Table of lattice parameter a and maximum zone-centre phonon frequency without LO shift for crystals of space group Pm-3m that contain nitrogen

Calculations with PBEsol in VASP 6.6.1 give the lattice parameter a and maximum zone-centre phonon frequency without LO shift listed below for 15 crystals of space group Pm-3m that contain nitrogen.

| crystal | a (Å) | max. phonon at Γ, no LO shift (cm⁻¹) |
|---|---|---|
| Ba3PN | 5.364 | 131 |
| La3YN | 5.136 | 233 |
| Sr3SbN | 5.143 | 239 |
| La3ScN | 5.088 | 258 |
| La3InN | 5.064 | 313 |
| Y3MgN | 4.821 | 349 |
| Y3InN | 4.760 | 419 |
| Sc3MoN | 4.347 | 458 |
| Hf3InN4 | 4.551 | 474 |
| Hf3SiN4 | 4.477 | 530 |
| InNi3N | 3.820 | 540 |
| ScGa3N4 | 4.307 | 568 |
| GaFe3N | 3.731 | 600 |
| Al3NiN | 3.884 | 649 |
| V4N | 3.887 | 731 |

In most cases, the crystals with a larger lattice parameter a are those with a lower maximum zone-centre phonon frequency without LO shift. The tendency does not hold for every pair. For V4N, the lattice parameter a is larger than for InNi3N (3.887 Å and 3.820 Å), but the maximum zone-centre phonon frequency without LO shift is higher (731 cm⁻¹ and 540 cm⁻¹).

The 3 crystals that contain lanthanum have a mean lattice parameter a of 5.096 Å, while the others have a mean of 4.424 Å. The lattice parameter a is largest for Ba3PN, at 5.364 Å, and smallest for GaFe3N, at 3.731 Å.